# Point defects in crystals that contain aluminium: change in volume per atom, density of states near the Fermi level and distance to the site's neighbours

This screening covers 12 point defects in crystals that contain aluminium. For each crystal, the change in volume per atom, density of states near the Fermi level and distance to the site's neighbours were computed at the HSE06 level using the unnamed plane-wave code.

| crystal | crystal structure | defect | change in volume (%) | DOS within 0.4 eV of the Fermi level (states/eV per atom) | mean distance to neighbours (Å) |
|---|---|---|---|---|---|
| NbAl3 | I4/mmm | 2.08% In | 0.6 | 0.122 | 2.8734 |
| Al3Ru4Mo | I4/mmm | Ag-doped, cell of 32 atoms | 1.0 | 0.153 | 2.6909 |
| NbAlRu2 | Heusler | Cd-doped, cell of 32 atoms | 1.0 | 0.167 | 2.7259 |
| Ti4AlRu5 | P4/mmm | 5% Hf | 0.7 | 0.181 | 2.8479 |
| AlAs | NiAs type | Zn-doped, cell of 36 atoms | 0.2 | 0.206 | 2.6518 |
| AlPd | P2_13 | Ni-doped, cell of 32 atoms | −0.9 | 0.233 | 2.7401 |
| Sr3NbAl2O9 | P-3m1 | 16.7% La | −0.1 | 0.244 | 2.7106 |
| La2MgZn3Al4 | P-4m2 | Sn-doped, cell of 30 atoms | 1.2 | 0.265 | 2.7380 |
| CaAl2Ni3 | P6/mmm | Ba-doped, cell of 36 atoms | 1.8 | 0.289 | 3.2525 |
| Al | I4/mmm | 3.12% Ru | −2.0 | 0.331 | 2.7525 |
| AlPt3 | I4/mcm | Ga-doped, cell of 32 atoms | 0.2 | 0.395 | 2.7639 |
| AlRu | CsCl type | 6.25% Sb | 1.5 | 0.543 | 2.5989 |

Of all crystals listed, Ba-doped CaAl2Ni3 has the largest change in volume per atom (1.8 %). Al with 3.12% Ru has the smallest change in volume per atom (−2.0 %). No clear trend links the density of states near the Fermi level to the change in volume per atom here.